**The net spin moments per atom of crystals that contain silver**

We calculated the net spin moments per atom of 7 crystals that contain silver. The calculations used PBEsol and were run in FLEUR MaX-R8.1. All structures come from an earlier relaxation with PBE. The mean atomic mass column is not computed. It is fixed by the chemical formula.

\begin{tabular}{lrr}
\hline
crystal & net moment per atom (μB) & mean atomic mass (u) \\
\hline
CoAg2Bi (Heusler) & 0.349 & 121 \\
Cd3CoAgAu3 (P4mm) & 0.171 & 137 \\
K2FeAgH6 (P4/mmm) & 0.217 & 25 \\
CoAg2Sn (Heusler) & 0.390 & 98 \\
Ni2Ag3 (P-3m1) & 0.055 & 88 \\
V2GaAg4Si (R-3m) & 0.587 & 79 \\
Mn3AgN (P-4m2) & 0.000 & 57 \\
\hline
\end{tabular}

The net spin moment per atom is largest for V2GaAg4Si (0.587 μB) and smallest for Mn3AgN (0.000 μB). Across these crystals, the net spin moment per atom says little about the mean atomic mass.